For 6 crystals of space group Imma that contain selenium, the mean nearest-neighbour distance and lattice parameter c given here were computed with PBE, using CP2K 2026.2.

<table>
<tr><th>crystal</th><th>mean nearest-neighbour distance (Å)</th><th>c (Å)</th></tr>
<tr><td>HfTiSe4</td><td>2.606</td><td>10.513</td></tr>
<tr><td>TiMoSe4</td><td>2.569</td><td>10.108</td></tr>
<tr><td>RbTeSeO6</td><td>2.085</td><td>10.310</td></tr>
<tr><td>ZrTiSe4</td><td>2.610</td><td>10.579</td></tr>
<tr><td>KTeSeO6</td><td>2.079</td><td>10.271</td></tr>
<tr><td>CsTeSeO6</td><td>2.094</td><td>10.378</td></tr>
</table>

Crystals with a larger lattice parameter c tend to have a larger mean nearest-neighbour distance as well, though the trend is not strict. Compare RbTeSeO6 with TiMoSe4. The former has the larger lattice parameter c, 10.310 Å against 10.108 Å, but its mean nearest-neighbour distance is smaller, 2.085 Å against 2.569 Å. The largest lattice parameter c in the set belongs to ZrTiSe4 (10.579 Å), and the smallest belongs to TiMoSe4 (10.108 Å).